## Calculated densities of states near the Fermi level for crystals of three elements

The densities of states near the Fermi level shown here for 7 crystals of three elements come from r2SCAN calculations run in GPAW 26.7.0. The crystal structures had been relaxed with rev-vdW-DF2 before these calculations. Unlike the other columns, the mean atomic mass comes directly from the formula.

```
crystal	mean atomic mass (u)	DOS within 0.2 eV of the Fermi level (states/eV per atom)
VMoS4 (P-6m2)	46	0.11
SnPbH8 (Amm2)	33	0.15
GePbH8 (Amm2)	29	0.17
GeSn4C3 (P3m1)	73	0.18
TiW2Se6 (R-3)	99	0.39
NiPTe3 (C2/m)	94	0.61
NbRuSe4 (P-6m2)	85	0.78
```

As a rule, a higher mean atomic mass goes with a higher density of states near the Fermi level in this table, though not in every case. Against the tendency, VMoS4 has a higher mean atomic mass than GePbH8 (46 u against 29 u) and still a density of states near the Fermi level that is lower, 0.11 states/eV per atom against 0.17 states/eV per atom. Of all entries, NbRuSe4 has the highest density of states near the Fermi level, at 0.78 states/eV per atom, and VMoS4 the lowest, at 0.11 states/eV per atom.